We calculated the maximum gap near the Fermi level, change in volume per atom and distance to the site's neighbours of 14 point defects in crystals that contain carbon. The method was PBEsol, and the program was VASP.

| crystal | crystal structure | defect | max. gap near the Fermi level (eV) | change in volume (%) | mean distance to neighbours (Å) |
|---|---|---|---|---|---|
| HfC | P6_3mc | Sb-doped, cell of 32 atoms | 0.442 | 8.996 | 2.406 |
| HfSiC2 | P3m1 | 16.7% P | 0.843 | 8.200 | 2.471 |
| CO2 | Ima2 | 6.25% P | 2.477 | 5.117 | 1.877 |
| CsBC7 | Amm2 | 3.57% P | 0.395 | 3.385 | 1.701 |
| Na2MgC2O6 | R-3 | Hg-doped, cell of 44 atoms | 2.488 | 2.773 | 2.663 |
| C | P6_3/mmc | P-doped, cell of 48 atoms | 2.547 | 2.577 | 1.712 |
| Si7SnC8 | Cm | B-doped, cell of 32 atoms | 1.558 | 1.300 | 1.965 |
| Na2PdC2 | P-3m1 | Au-doped, cell of 30 atoms | 0.584 | 0.262 | 1.975 |
| Si3SnC4 | P3m1 | 6.25% N | 0.236 | -0.464 | 1.962 |
| Al4C3 | R-3m | N-doped, +1.5% biaxial strain in the (0001) plane, cell of 28 atoms | 1.393 | -1.026 | 2.052 |
| SiC | P6_3mc | 25% N | 1.544 | -1.813 | 1.884 |
| CaC2 | C2/c | N-doped, cell of 24 atoms | 1.375 | -2.108 | 1.194 |
| TiC | zinc blende | 25% N | 0.314 | -2.583 | 1.986 |
| Si6GeC5 | R3 | N-doped, cell of 48 atoms | 1.377 | -3.566 | 1.935 |

Of all crystals listed, P-doped C has the largest maximum gap near the Fermi level (2.547 eV). Si3SnC4 with 6.25% N has the smallest maximum gap near the Fermi level (0.236 eV). Change in volume per atom and maximum gap near the Fermi level show no clear relation in this table.